The table below lists the densities of states near the Fermi level of 12 crystals of four elements, as I calculated them with optB86b-vdW in VASP. All calculations start from structures that I relaxed earlier with PBEsol. The mean atomic mass in the table is not a calculated result. It follows from the formula.

```
crystal,structure,mean atomic mass (u),DOS within 0.2 eV of the Fermi level (states/eV per atom)
CoNiPd2Ge4,Pm,78,0.326
NaScRu2O6,I-42m,37,0.630
TiTaCN,R3m,64,0.331
NbPb2SbO6,Pmm2,73,0.212
NiPd2IrGe4,Pm,94,0.282
TiTaGe2O6,Fm-3m,47,0.441
SrZnOsO4,I4mm,58,0.438
Co3RuSi2Ge2,Cm,60,0.585
Sr2TiRuO6,I4/m,42,0.560
RbScRu2O6,I-42m,43,0.597
Co2Pt2Si3Ge,Pm,83,0.239
TiWSi2Ge2,F222,72,0.397
```

Of the crystals listed, NaScRu2O6 has the highest density of states near the Fermi level (0.630 states/eV per atom) and NbPb2SbO6 the lowest density of states near the Fermi level (0.212 states/eV per atom). Where the density of states near the Fermi level is higher, the mean atomic mass tends to be lower. The tendency does not hold for NiPd2IrGe4 and NbPb2SbO6. The density of states near the Fermi level of NiPd2IrGe4 is higher (0.282 states/eV per atom against 0.212 states/eV per atom), but its mean atomic mass (94 u) is higher than that of NbPb2SbO6 (73 u). The same break occurs between Co3RuSi2Ge2 and TiTaGe2O6, too. In my data Co3RuSi2Ge2 has a density of states near the Fermi level of 0.585 states/eV per atom and TiTaGe2O6 one of 0.441 states/eV per atom, so the density of states near the Fermi level of Co3RuSi2Ge2 is higher. Even so, the mean atomic mass of Co3RuSi2Ge2 comes out at 60 u, which is higher than the 47 u of TiTaGe2O6.

Whether all of these crystals can actually be made is not settled by calculations like these, and some exist only on paper.